Each of the 10 crystals that contain silicon in the table has its minimum direct gap, density and volume per atom listed, as calculated with PBEsol+D3 in GPAW.

```
crystal             minimum direct gap (eV)  density (g/cm³)  volume per atom (Å³)
Si2N2O (Cmc2_1)                       5.039            2.791                11.921
SiC (zinc blende)                     4.451            3.225                10.323
Na2SiO3 (Cmc2_1)                      4.293            2.652                12.739
SiC (P6_3mc)                          3.239            3.221                10.336
SiS2 (Ibam)                           2.783            2.239                22.800
CdSiP2 (I-42d)                        1.194            4.098                20.509
SiSe2 (CdI2 type)                     1.099            4.996                20.609
ZnSiAs2 (I-42d)                       0.985            4.836                20.887
CdSiAs2 (I-42d)                       0.755            5.215                23.111
ZnBeSi2As4 (I-42m)                    0.602            4.555                19.608
```

Crystals with a higher density mostly have a smaller minimum direct gap. The tendency does not hold for SiC (zinc blende) and SiS2. The density of SiC (zinc blende) is higher, at 3.225 g/cm³ against 2.239 g/cm³, but its minimum direct gap is larger: 4.451 eV against 2.783 eV.